Listed below are 13 crystals of three elements with their elastic constant C12 and mean nearest-neighbour distance, as computed with MACE-MPA-0 in MACE.

```
crystal,structure,C12 (GPa),mean nearest-neighbour distance (Å)
ScPO4,I-4,-9.9,1.6085
TaRuGe2,Heusler,201.9,2.7242
AlWN2,P3m1,194.9,1.9014
SnPb2S3,P-3m1,30.9,2.9703
Nb2Cd3As4,P-43m,47.3,2.6027
HfGeO4,F-43m,85.9,1.7788
ScAuS2,R-3m,36.3,2.3790
Mg3Mn2Ni,P4/mmm,36.9,2.7552
AlNO4,I-4,12.8,1.4467
Ta5W5N12,P321,200.8,2.0830
Al4CuAg,P4/mmm,33.3,2.5574
HfSi7C8,R3m,134.2,1.9131
InAuS2,R-3m,40.1,2.3899
```

- The mean nearest-neighbour distance ranges from 1.4467 Å for AlNO4 to 2.9703 Å for SnPb2S3.
- In this table the mean nearest-neighbour distance and the elastic constant C12 show no clear relation.
- Although their mean nearest-neighbour distance is almost equal, 2.7242 Å for TaRuGe2 and 2.7552 Å for Mg3Mn2Ni, the two differ clearly in elastic constant C12: 201.9 GPa against 36.9 GPa.